This table holds the heat capacity at 300 K, maximum zone-centre phonon frequency without LO shift, basal-plane thermal expansion coefficient at 300 K and shear modulus of 8 crystals of space group P-3m1. All values were computed in VASP 6.6.1 at the PBEsol level.

| crystal | isobaric heat capacity at 300 K (J/(K·mol of atoms)) | max. phonon at Γ, no LO shift (cm⁻¹) | basal-plane thermal expansion coefficient at 300 K (×10⁻⁶/K) | shear modulus (GPa) |
|---|---|---|---|---|
| K2PdC2 | 21 | 1828.19 | 36 | 17 |
| Rb2PtC2 | 21 | 1791.05 | 35 | 18 |
| TaNbC2 | 20 | 621.88 | 2 | 169 |
| CaMg2As2 | 24 | 277.69 | 12 | 38 |
| CdPb2S3 | 25 | 244.14 | 15 | 26 |
| BaMg2Bi2 | 24 | 224.81 | 13 | 22 |
| AgPt | 25 | 186.31 | 11 | 62 |
| In3Pd2 | 25 | 180.65 | 15 | 46 |

Sorting by shear modulus roughly sorts by basal-plane thermal expansion coefficient at 300 K as well, but in the opposite direction. This does not hold for In3Pd2 against BaMg2Bi2. With 46 GPa its shear modulus is higher than the 22 GPa of BaMg2Bi2, but its basal-plane thermal expansion coefficient at 300 K is larger: 15 ×10⁻⁶/K compared with 13 ×10⁻⁶/K. The highest shear modulus in the set belongs to TaNbC2 at 169 GPa, the lowest to K2PdC2 at 17 GPa.